For 13 crystals of space group P2/m, minimum direct gap and volume per atom were calculated with r2SCAN, using VASP 6.6.1. Mean atomic mass is fixed by the formula, so it is not a result of these calculations.

```
crystal,mean atomic mass (u),minimum direct gap (eV),volume per atom (Å³)
TiGe3O8,32.81,1.84,9.63
ScInCu2O4,43.86,1.72,13.33
Y2AlGaN4,41.32,1.51,11.70
YSc4BN6,30.30,0.64,11.39
TiSi3O8,21.68,1.59,8.44
ScAg2BiS4,74.74,1.64,20.91
Sc2GaInN4,41.31,2.25,11.30
YScIn2N4,52.44,2.52,12.86
HfCd4SnO8,62.49,1.53,12.88
Hf3GeO8,61.34,3.18,11.64
Mg4GeSnO8,29.75,3.93,10.38
Pb8SeS7,122.56,0.67,27.01
Mg5ZnO6,23.57,4.62,9.32
```

The volume per atom is largest for Pb8SeS7, at 27.01 Å³, and smallest for TiSi3O8, at 8.44 Å³. Where the mean atomic mass is higher, the volume per atom is usually larger too. An exception: Hf3GeO8 has a higher mean atomic mass than ScInCu2O4 (61.34 u against 43.86 u), while its volume per atom is smaller (11.64 Å³ against 13.33 Å³). Among the 7 crystals that contain oxygen, the mean volume per atom is 10.80 Å³. Among the others it is 15.86 Å³.